## Calculated volume per atom and density for crystals of space group P4/mmm

Here are 17 crystals of space group P4/mmm. The columns show volume per atom and density. These are calculated values. The method is MACE-MPA-0, and the program is MACE 0.3.16. The atomic mass values are not results of the calculations. They follow from the composition in the formula.

| crystal | volume per atom (Å³) | density (g/cm³) | mean atomic mass (u) |
|---|---|---|---|
| SnPbTe2 | 34.1 | 7.071 | 145 |
| La2MgCdAg4 | 24.3 | 7.214 | 106 |
| NbCo2Ir | 13.2 | 12.653 | 101 |
| LaNdS2 | 24.6 | 5.860 | 87 |
| Ba2CuTeO2 | 22.3 | 6.180 | 83 |
| TiMo | 16.0 | 7.484 | 72 |
| Hf3GeO8 | 10.5 | 9.656 | 61 |
| Ba4Zr3TiO12 | 14.9 | 5.931 | 53 |
| NiSiGe | 14.8 | 5.957 | 53 |
| HfGeO4 | 10.2 | 8.556 | 53 |
| NbBrO2 | 20.5 | 4.157 | 51 |
| MgSnO2 | 13.9 | 5.218 | 44 |
| CaZr2ZnO6 | 14.3 | 4.472 | 38 |
| Ti2PN | 12.4 | 4.730 | 35 |
| Ca3GaN3 | 16.5 | 3.337 | 33 |
| Ca3AlN3 | 16.5 | 2.718 | 27 |
| Ca3BN3 | 14.9 | 2.762 | 25 |

Compare the density with the mean atomic mass. Crystals with a higher density mostly have a higher mean atomic mass too. This is a tendency, not a rule. Not every pair fits. HfGeO4 has the higher density, 8.556 g/cm³ compared with 5.860 g/cm³ for LaNdS2. Its mean atomic mass, 53 u, is lower than the 87 u of LaNdS2. The atoms of LaNdS2 are heavier than those of HfGeO4. Still, LaNdS2 is less dense. Its volume per atom is 24.6 Å³. For HfGeO4 it is 10.2 Å³. Density is mean atomic mass divided by volume per atom. So this difference in volume explains the result. Here the density goes up and down: Ca3BN3 2.762 g/cm³, Ca3AlN3 2.718 g/cm³, Ca3GaN3 3.337 g/cm³. The only change is one element, going down its group. The top value of the density belongs to NbCo2Ir: 12.653 g/cm³. The bottom value belongs to Ca3AlN3: 2.718 g/cm³.